**Values of formation energy and band gap in crystals of space group P-42m**

Below you will find 13 crystals of space group P-42m, each with its formation energy and band gap as calculated in Quantum ESPRESSO with PBEsol.

| crystal | formation energy (eV/atom) | band gap (eV) |
|---|---|---|
| ZrHf3O8 | -3.5995 | 4.448 |
| Hf2TiGeO8 | -3.0370 | 2.882 |
| Li8SO3 | -1.4597 | 2.499 |
| NaLiTiCu2Se4 | -0.8326 | 1.266 |
| Sc2Ga5InN8 | -0.7560 | 2.021 |
| Ga4As2PN | -0.2202 | 0.000 |
| Mg3Sb2As2P2 | -0.0895 | 0.000 |
| AlGaB2As4 | 0.0001 | 0.602 |
| Si14GeSn | 0.0377 | 0.203 |
| B4SbAs2P | 0.0439 | 0.804 |
| In4AsPN2 | 0.0581 | 0.000 |
| Co8SiN | 0.3097 | 0.000 |
| Be5CdSb4 | 0.4454 | 0.000 |

The 3 crystals that contain oxygen have a mean band gap of 3.276 eV, the others one of 0.490 eV. On the whole, the formation energy goes down as the band gap goes up: where the band gap is larger, the formation energy is mostly lower. Compare B4SbAs2P with Ga4As2PN: the band gap is 0.804 eV for B4SbAs2P and 0.000 eV for Ga4As2PN, so B4SbAs2P has the larger band gap. Even so, its formation energy of 0.0439 eV/atom is higher than the -0.2202 eV/atom of Ga4As2PN. Si14GeSn and Mg3Sb2As2P2 go against the trend as well. The band gap of Si14GeSn is larger (0.203 eV compared with 0.000 eV), but its formation energy (0.0377 eV/atom) is higher than that of Mg3Sb2As2P2 (-0.0895 eV/atom).

As a rule, band gaps from PBEsol come out smaller than those from measurements.